We report the volume per atom and band gap of 15 crystals that contain sulfur, calculated at the r2SCAN+rVV10 level with VASP. We list the mean atomic mass for reference. It follows from the formula.

| crystal | volume per atom (Å³) | band gap (eV) | mean atomic mass (u) |
|---|---|---|---|
| HS (zinc blende) | 10.5 | 0.00 | 16.53 |
| HS (P4_12_12) | 15.7 | 3.83 | 16.53 |
| MgS (rock salt) | 17.4 | 3.44 | 28.18 |
| VMoSe2S2 (P-6m2) | 19.3 | 0.17 | 61.49 |
| PdReS4 (Imma) | 19.3 | 0.00 | 70.14 |
| TaReSn2S8 (Pmm2) | 21.0 | 0.00 | 71.75 |
| Zn4TeS3 (P-43m) | 21.4 | 1.66 | 60.66 |
| WTeS (P3m1) | 21.7 | 0.00 | 114.50 |
| SnS2 (P6_3/mmc) | 22.7 | 0.42 | 60.94 |
| GeSnS2 (P4mm) | 23.3 | 0.33 | 63.86 |
| GeSnSeS (Pc) | 24.2 | 1.03 | 75.59 |
| MoS3 (Pnma) | 24.4 | 0.87 | 48.03 |
| Bi2S3 (Pnma) | 25.0 | 1.59 | 102.83 |
| Sn2SeS (P4/mmm) | 25.5 | 0.00 | 87.11 |
| MgPbS2 (P-6m2) | 29.6 | 0.00 | 73.91 |

The volume per atom is largest for MgPbS2 (29.6 Å³) and smallest for HS (zinc blende) (10.5 Å³). As a general tendency, the volume per atom is larger in crystals whose mean atomic mass is higher. Compare TaReSn2S8 and MoS3: the mean atomic mass is higher for TaReSn2S8 (71.75 u against 48.03 u), while the volume per atom of TaReSn2S8 is smaller (21.0 Å³ against 24.4 Å³). We see the same departure for WTeS compared with MgPbS2. The mean atomic mass is higher for WTeS (114.50 u against 73.91 u), yet the volume per atom is smaller for WTeS (21.7 Å³ against 29.6 Å³).